The following table gathers 14 crystals that contain indium, together with their density and volume per atom as calculated at the PET-OMat-S+D3(BJ) level in UPET. The mean atomic mass is included for comparison. It follows from the formula rather than from any calculation.

| crystal | structure | density (g/cm³) | volume per atom (Å³) | mean atomic mass (u) |
|---|---|---|---|---|
| Al3InAs2P2 | Pm | 3.726 | 22.70 | 51 |
| GaIn5Se5S | Cm | 5.279 | 28.07 | 89 |
| In2SeS | P6_3mc | 5.069 | 27.90 | 85 |
| Sc2InN3 | C2/c | 5.828 | 11.72 | 41 |
| InTe | R-3m | 5.683 | 35.41 | 121 |
| AlInCu2O4 | R-3m | 5.825 | 11.86 | 42 |
| In4SbAs3 | P3m1 | 5.537 | 30.20 | 101 |
| GaIn2SbAs2 | Imm2 | 5.530 | 28.58 | 95 |
| Al3InSb2P2 | Cm | 4.060 | 25.63 | 63 |
| GaInH6N2F6 | Cm | 3.404 | 10.14 | 21 |
| Al2GaInP4 | Pm | 3.510 | 21.43 | 45 |
| Al2InSb3 | I-4m2 | 4.776 | 30.95 | 89 |
| In4Te2SeS | Pm | 5.437 | 31.51 | 103 |
| YInSe2S | R3m | 5.128 | 25.50 | 79 |

If you plot the mean atomic mass against the volume per atom, most points follow a rising trend, so a larger volume per atom usually means a higher mean atomic mass. Contrary to this tendency, Al2InSb3 has a larger volume per atom than GaIn2SbAs2 (30.95 Å³ against 28.58 Å³), while its mean atomic mass is lower (89 u against 95 u). The volume per atom ranges from 10.14 Å³ for GaInH6N2F6 up to 35.41 Å³ for InTe.